**Surface energy and mean nearest-neighbour distance of films with (010) faces**

Calculations with PET-OMat-S, performed in UPET 0.3.1, provide the surface energy and mean nearest-neighbour distance of the 10 films with (010) faces gathered in the following table.

```
crystal        crystal structure    film  surface energy (J/m²)  mean nearest-neighbour distance (Å)
Pb5TeS4(010)                C2/m   4.3 Å                   0.16                               2.7607
CaAl2O4(010)              P2_1/m   5.7 Å                   0.93                               1.9447
NiPdSi2(010)              Pmc2_1  17.8 Å                   1.51                               2.3490
Pb2O3(010)                P2_1/c   5.8 Å                   0.41                               2.1501
WMoSi4(010)                 Pmmn  15.7 Å                   2.19                               2.5737
Mg3Cd2O5(010)               Immm   6.7 Å                   0.61                               2.1749
FeB4(010)                   Pnnm  10.6 Å                   3.78                               1.7442
CoNi2Pt2(010)               Imm2   5.4 Å                   2.19                               2.4676
TiSi(010)                   Cmmm   8.4 Å                   1.03                               2.6392
TaNbP4(010)                   Cm   9.9 Å                   1.68                               2.4295
```

Of all entries, Pb5TeS4(010) shows the largest mean nearest-neighbour distance and FeB4(010) the smallest. There is no evident connection here between the surface energy and the mean nearest-neighbour distance.